The following table summarises degree of spin polarisation near the Fermi level, formation energy and maximum atomic spin moment for 8 crystals that contain cobalt. The values were computed in VASP at the PBEsol level.

| crystal | degree of spin polarisation (%) | formation energy (eV/atom) | max. spin moment of an atom (μB) |
|---|---|---|---|
| CoAu3 (Cu3Au type) | 80.2 | 0.25 | 1.628 |
| MnFe2CoB2 (Cm) | 2.7 | -0.38 | 1.764 |
| CoNiPt2 (P2/m) | 67.2 | -0.03 | 1.881 |
| Co3Cu3Sb2 (Amm2) | 34.0 | 0.09 | 0.960 |
| KGdCo2O6 (P4/mmm) | 56.4 | -1.68 | 6.786 |
| Fe4Co2NiPd (P4mm) | 68.3 | 0.01 | 2.826 |
| Co2NiCu4Ir (P4/mmm) | 57.3 | 0.23 | 1.612 |
| Fe4CoPt5 (P4/mmm) | 43.5 | -0.18 | 2.848 |

At the ends of the range of the formation energy stand CoAu3 (0.25 eV/atom) and KGdCo2O6 (-1.68 eV/atom). The maximum atomic spin moment and the formation energy tend to move in opposite directions, a larger maximum atomic spin moment usually being accompanied by a lower formation energy. An exception is seen for CoAu3 and Co3Cu3Sb2: CoAu3 has the larger maximum atomic spin moment of the two (1.628 μB against 0.960 μB), yet its formation energy is higher (0.25 eV/atom against 0.09 eV/atom). Another exception is given by Fe4Co2NiPd and MnFe2CoB2. Although Fe4Co2NiPd has a larger maximum atomic spin moment than MnFe2CoB2, 2.826 μB versus 1.764 μB, a formation energy of 0.01 eV/atom is computed for it, which is higher than the -0.38 eV/atom of MnFe2CoB2. These results do not show that every crystal listed can be made. Some of them exist only on paper.